### Calculated minimum direct gap, effective electron mass, electron affinity and ionisation energy across sheets that contain tin

This table gives the minimum direct gap, effective electron mass, electron affinity and ionisation energy of 7 sheets that contain tin. Every value was computed with PBEsol using Quantum ESPRESSO 7.5.

| crystal | minimum direct gap (eV) | electron mass (mₑ) | electron affinity (eV) | ionisation energy (eV) |
|---|---|---|---|---|
| GeSnBi4Te8 | 1.0 | 0.1 | 4.4 | 4.95 |
| GeSnBi4S8 | 0.9 | 0.2 | 5.3 | 5.84 |
| Na2SnH6S6 | 2.7 | 1.0 | 3.0 | 5.66 |
| Na2SnH6O6 | 4.0 | 0.6 | 2.0 | 5.99 |
| SnSe2 | 1.1 | 0.3 | 5.3 | 5.99 |
| GeSnBi4Se8 | 0.9 | 0.1 | 5.0 | 5.42 |
| Na2SnH6Se6 | 2.0 | 0.6 | 3.5 | 5.39 |

The 3 crystals that contain sodium have a mean minimum direct gap of 2.9 eV, the others one of 1.0 eV. Across the table, effective electron mass mostly increases along with minimum direct gap, so a larger minimum direct gap tends to mean a larger effective electron mass. For GeSnBi4Te8 (minimum direct gap 1.0 eV, effective electron mass 0.1 mₑ) and GeSnBi4S8 (minimum direct gap 0.9 eV, effective electron mass 0.2 mₑ), the tendency fails: the larger minimum direct gap belongs to GeSnBi4Te8, yet its effective electron mass is smaller.